**Minimum optical phonon frequency and maximum zone-centre phonon frequency without LO shift across crystals of space group Immm**

The table lists minimum optical phonon frequency and maximum zone-centre phonon frequency without LO shift for 15 crystals of space group Immm. All values were calculated with PBEsol in the unnamed plane-wave code.

```
crystal,min. optical phonon at Γ (cm⁻¹),"max. phonon at Γ, no LO shift (cm⁻¹)"
Ru3WO8,-223,775.65
NaLiCu2Se2,-29,334.89
Pb3SeS2,31,203.21
InNiAu2Sn2,43,183.79
Hf3SnO8,56,775.10
Zr3SnO8,58,758.08
AuPd2,105,182.73
Pt2W,112,189.99
TaCu2,116,215.26
Mn5CoSi6,117,476.82
PtRu2,130,213.16
Mg4ZnO5,137,604.63
Ti2CrN3,141,611.60
Ta2VC3,145,708.29
MoB4,330,881.28
```

Knowing the minimum optical phonon frequency of a crystal here says little about its maximum zone-centre phonon frequency without LO shift. The 4 crystals that contain oxygen have a mean maximum zone-centre phonon frequency without LO shift of 728.37 cm⁻¹. The others average 381.91 cm⁻¹. For maximum zone-centre phonon frequency without LO shift, MoB4 leads with 881.28 cm⁻¹. AuPd2 comes last with 182.73 cm⁻¹. In the table below, a negative frequency denotes an imaginary one. A structure with an imaginary frequency is not stable in this form.